Crystals that contain magnesium: calculated mean nearest-neighbour distance and band gap

For 10 crystals that contain magnesium, the table gives the mean nearest-neighbour distance and band gap as we calculate them with r2SCAN+D3(BJ), using the unnamed plane-wave code.

| crystal | mean nearest-neighbour distance (Å) | band gap (eV) |
|---|---|---|
| MgAl2H8 (P-3m1) | 1.629 | 5.23 |
| MgAl2O4 (spinel) | 1.915 | 6.29 |
| MgZnO2 (P-4m2) | 1.961 | 2.56 |
| MgSnO3 (Cmcm) | 2.056 | 2.90 |
| MgBi2O6 (P4_2/mnm) | 2.079 | 0.16 |
| MgSn2O3 (Cmme) | 2.090 | 0.00 |
| CaMg3Se4 (Cm) | 2.585 | 3.25 |
| Mg3As2 (Pn-3m) | 2.652 | 1.28 |
| Mg3CdTe4 (Pm) | 2.786 | 2.45 |
| Li2Mg (Cmcm) | 2.910 | 0.00 |

Crystals with a larger mean nearest-neighbour distance mostly have a smaller band gap. Mg3CdTe4 and MgSn2O3 go against this tendency. The mean nearest-neighbour distance of Mg3CdTe4 is larger (2.786 Å against 2.090 Å), yet its band gap is larger (2.45 eV against 0.00 eV). The comparison of CaMg3Se4 with MgZnO2 gives a further exception. Although CaMg3Se4 has the larger mean nearest-neighbour distance, with 2.585 Å against 1.961 Å, its band gap (3.25 eV) is larger than the value for MgZnO2 (2.56 eV). The mean nearest-neighbour distance of MgSnO3 is 2.056 Å and that of MgSn2O3 is 2.090 Å, almost the same, yet the band gap differs clearly, 2.90 eV against 0.00 eV.